This table lists 16 crystals with the Heusler structure with their Poisson's ratio and lattice parameter a. All values were calculated with r2SCAN in the unnamed plane-wave code.

\begin{tabular}{lrr}
\hline
crystal & Poisson's ratio & a (Å) \\
\hline
Al2CoNi & 0.23 & 5.72 \\
AlGaNi2 & 0.34 & 5.74 \\
Al2FeRh & 0.24 & 5.83 \\
LiCo2Sn & 0.26 & 5.88 \\
V2FeMo & 0.29 & 5.90 \\
LiPd2Si & 0.36 & 5.90 \\
Al2CoPt & 0.29 & 5.94 \\
AlGaRu2 & 0.28 & 5.98 \\
TiCo2Hg & 0.36 & 6.00 \\
LiPd2Ge & 0.40 & 6.03 \\
AlRu2W & 0.41 & 6.09 \\
Ti2CrPt & 0.32 & 6.14 \\
Zn2AgAu & 0.40 & 6.28 \\
LiPd2Sn & 0.40 & 6.29 \\
LiSc2Co & 0.36 & 6.41 \\
PaInRu2 & 0.41 & 6.65 \\
\hline
\end{tabular}

A close match in lattice parameter a does not mean a close match in Poisson's ratio. LiCo2Sn has 5.88 Å and LiPd2Si 5.90 Å, yet the Poisson's ratio is 0.26 for the one and 0.36 for the other. On the whole, Poisson's ratio follows lattice parameter a: where the lattice parameter a is larger, the Poisson's ratio tends to be higher. Not every pair follows this. AlGaRu2 has a larger lattice parameter a than AlGaNi2, 5.98 Å against 5.74 Å, yet its Poisson's ratio is lower: 0.28 against 0.34. Averaged over the 3 crystals that contain palladium, the Poisson's ratio is 0.39, against 0.32 for the rest.